# Calculated mean nearest-neighbour distance, ionisation energy and minimum direct gap, films with (100) faces

This entry records the mean nearest-neighbour distance, ionisation energy and minimum direct gap of 10 films with (100) faces. The values came from LDA calculations run in VASP 6.6.1.

```
crystal         crystal structure                    film  mean nearest-neighbour distance (Å)  ionisation energy (eV)  minimum direct gap (eV)
Sc3Ga2N5(100)                C2/m                   7.0 Å                               2.0162                    5.02                     0.98
NaAg2SbS4(100)              I-42m                  12.1 Å                               2.4059                    5.63                     1.07
Ag2Se(100)                   Cmcm                   6.8 Å                               2.5231                    5.41                     1.14
GaInSb2(100)               Pmn2_1                   4.4 Å                               2.6263                    5.22                     1.21
MgGeN2(100)                Pna2_1                  10.9 Å                               1.8530                    5.10                     1.48
Hf3Ti2O10(100)                  –  9 Å, Ti at the surface                               1.9619                    6.12                     1.52
SnSiO4(100)               P-42_1m                   8.9 Å                               1.7886                    7.92                     1.96
TiO2(100)                    Pbcn                   6.8 Å                               1.8291                    8.11                     2.53
TiSnO4(100)                 I-4m2                   7.6 Å                               1.9028                    7.40                     3.18
Li2HfO3(100)                 C2/m                   9.3 Å                               1.9850                    6.25                     4.66
```

- Li2HfO3(100) came out with the largest minimum direct gap (4.66 eV), while Sc3Ga2N5(100) had the smallest minimum direct gap (0.98 eV).
- A larger minimum direct gap tended to go with a higher ionisation energy in this table.
- One case ran the other way: MgGeN2(100), with the larger minimum direct gap (1.48 eV against 1.07 eV for NaAg2SbS4(100)), had an ionisation energy of 5.10 eV, lower than the 5.63 eV of NaAg2SbS4(100).
- For Li2HfO3(100) and SnSiO4(100) the tendency did not hold either. The minimum direct gap was 4.66 eV for Li2HfO3(100) and 1.96 eV for SnSiO4(100), so the minimum direct gap of Li2HfO3(100) was larger. The ionisation energy was 6.25 eV for Li2HfO3(100) and 7.92 eV for SnSiO4(100), so the ionisation energy of Li2HfO3(100) was lower.
- For the 5 crystals that contain oxygen, the mean minimum direct gap came to 2.77 eV. For the remaining crystals it came to 1.18 eV.